For 7 crystals of space group P4/nmm that contain selenium, the lattice parameter c and elastic constant C12 were calculated with PBEsol. The calculations were run in Quantum ESPRESSO, and the results are collected in the table.

| crystal | c (Å) | C12 (GPa) |
|---|---|---|
| RbLiSe | 7.433 | 11.0 |
| CsLiSe | 7.826 | 10.1 |
| NaLiSe | 6.795 | 7.2 |
| TiSiSe | 7.839 | 85.5 |
| HfSnSe | 8.247 | 87.5 |
| ZrSiSe | 8.294 | 71.2 |
| HfSiSe | 8.297 | 76.1 |

The highest elastic constant C12 in the table is found for HfSnSe (87.5 GPa), the lowest for NaLiSe (7.2 GPa). Crystals with a higher elastic constant C12 tend to have a larger lattice parameter c as well. TiSiSe and ZrSiSe go against this. Although the elastic constant C12 of TiSiSe (85.5 GPa) is higher than that of ZrSiSe (71.2 GPa), a smaller lattice parameter c is obtained for TiSiSe: 7.839 Å against 8.294 Å. No steady trend in elastic constant C12 is found down the group in the series TiSiSe 85.5 GPa, ZrSiSe 71.2 GPa, HfSiSe 76.1 GPa.